This section treats 7 gallium-doped crystals that contain silicon. The table gives their change in volume per atom and distance to the site's neighbours, each computed with PBEsol in VASP 6.6.1.

```
crystal    crystal structure                                                                defect  change in volume (%)  mean distance to neighbours (Å)
Mn2SiS4                 Pnma                                            Ga-doped, cell of 28 atoms                −0.904                           2.2718
SiGe                   I-4m2                                            Ga-doped, cell of 30 atoms                 0.449                           2.4145
Si3SnC4                 P3m1  Ga-doped, −1.5% biaxial strain in the (0001) plane, cell of 32 atoms                −0.432                           1.9875
W2MoSi6                 C222                                            Ga-doped, cell of 36 atoms                 0.458                           2.6350
SiGeSn                  P3m1                                            Ga-doped, cell of 24 atoms                −2.239                           2.4110
Al2Fe3Si3                P-1                                            Ga-doped, cell of 32 atoms                 0.747                           2.5601
Si5GeSn2               P-42m                                            Ga-doped, cell of 32 atoms                −0.014                           2.4230
```

Crystals with a larger distance to the site's neighbours mostly have a larger change in volume per atom as well. One exception concerns Ga-doped SiGeSn and Ga-doped Si3SnC4: Ga-doped SiGeSn has the larger distance to the site's neighbours, 2.4110 Å compared with 1.9875 Å, but its change in volume per atom, −2.239 %, is smaller than the −0.432 % of Ga-doped Si3SnC4. A mean change in volume per atom of −0.895 % characterizes the 3 crystals that contain tin, compared with 0.188 % for the others.